## Table of density of states near the Fermi level, maximum atomic spin moment and mean nearest-neighbour distance for crystals of two elements

Calculations with revPBE in GPAW gave the density of states near the Fermi level, maximum atomic spin moment and mean nearest-neighbour distance of 12 crystals of two elements, which are listed in the table.

```
crystal	structure	DOS within 0.2 eV of the Fermi level (states/eV per atom)	max. spin moment of an atom (μB)	mean nearest-neighbour distance (Å)
CoSi	CsCl type	0.78	0.7	2.430
Al2Co	CdI2 type	0.59	0.7	2.478
AlFe	CsCl type	1.14	0.8	2.510
AlCo	WC type	0.64	0.8	2.490
NiPt2	fluorite	1.18	1.0	2.510
TiCo	CsCl type	0.82	1.0	2.603
VO2	fluorite	0.71	1.1	2.075
VFe	CsCl type	1.17	1.4	2.520
VPt3	Cu3Au type	1.16	1.4	2.783
GaFe3	Cu3Au type	0.44	2.4	2.612
Fe3Pt	Cu3Au type	1.12	2.8	2.667
FePt3	Cu3Au type	1.03	3.3	2.778
```

A larger maximum atomic spin moment tended to go with a larger mean nearest-neighbour distance in this table. VO2 and AlFe did not fit this. The maximum atomic spin moment of VO2 was larger (1.1 μB against 0.8 μB), but its mean nearest-neighbour distance, 2.075 Å, was smaller than the 2.510 Å of AlFe. The mean maximum atomic spin moment was 2.5 μB for the 4 crystals that belong to the Cu3Au type and 0.9 μB for the rest.